For 11 crystals that contain zinc, the band gap and mean nearest-neighbour distance were calculated with WC, using Quantum ESPRESSO, and the results are collected in the following table.

```
crystal       structure  band gap (eV)  mean nearest-neighbour distance (Å)
ZnAu          CsCl type            0.0                                2.712
YZn           CsCl type            0.0                                3.045
ZnTe          rock salt            0.0                                2.831
TiZn          CsCl type            0.0                                2.683
ZnAl              Fd-3m            0.0                                2.742
ZnIr2B2          I4/mmm            0.0                                2.222
HfZn2       cubic Laves            0.0                                2.703
MgZn2Cd3O6         P31m            0.2                                2.020
MgZn3O4            Amm2            1.2                                1.943
MgZnTe2            P3m1            1.2                                2.673
Mg2ZnO3            Immm            2.8                                2.106
```

- If the crystals are compared pairwise, the one with the larger band gap mostly has the smaller mean nearest-neighbour distance.
- The trend does not hold for MgZnTe2 and MgZn2Cd3O6: although MgZnTe2 has the larger band gap of the two (1.2 eV against 0.2 eV), its mean nearest-neighbour distance of 2.673 Å is larger than the 2.020 Å of MgZn2Cd3O6.
- Of the crystals listed, YZn has the largest mean nearest-neighbour distance (3.045 Å), while MgZn3O4 has the smallest mean nearest-neighbour distance (1.943 Å).